# Results for crystals of space group Fm-3m that contain sulfur: lattice parameter a and density

This table lists the lattice parameter a and density of 10 crystals of space group Fm-3m that contain sulfur, calculated with PET-OMat-S in UPET 0.3.1. The mean atomic mass column comes straight from the chemical formula, not from the calculations.

```
crystal    mean atomic mass (u)    a (Å)  density (g/cm³)
WPb3S6                    99.78  10.1552            6.328
Ba2TaBiS6                 85.70  10.2737            5.249
ScTaPb2S6                 83.27   9.8056            5.866
Sr2NiWS6                  61.01   9.4224            4.845
BaLaNi2S6                 58.60   9.2044            4.991
La2MnNiS6                 58.38   9.1908            4.995
CaLaNi2S6                 48.87   9.0722            4.348
LaMgNi2S6                 47.30   9.0253            4.273
Co9S8                     46.29   9.8299            5.503
FeCo8S8                   46.11   9.8112            5.512
```

The lattice parameter a ranges from 9.0253 Å for LaMgNi2S6 up to 10.2737 Å for Ba2TaBiS6. Crystals with a higher density tend to have a larger lattice parameter a as well. Compare ScTaPb2S6 with Ba2TaBiS6. Although the density of ScTaPb2S6 is higher (5.866 g/cm³ against 5.249 g/cm³), its lattice parameter a is smaller, at 9.8056 Å against 10.2737 Å. La2MnNiS6 and Sr2NiWS6 also go against the trend. La2MnNiS6 has the higher density (4.995 g/cm³ against 4.845 g/cm³), yet its lattice parameter a is smaller (9.1908 Å against 9.4224 Å). The mean lattice parameter a is 9.1830 Å across the 5 crystals that contain nickel, compared with 9.9751 Å across the others.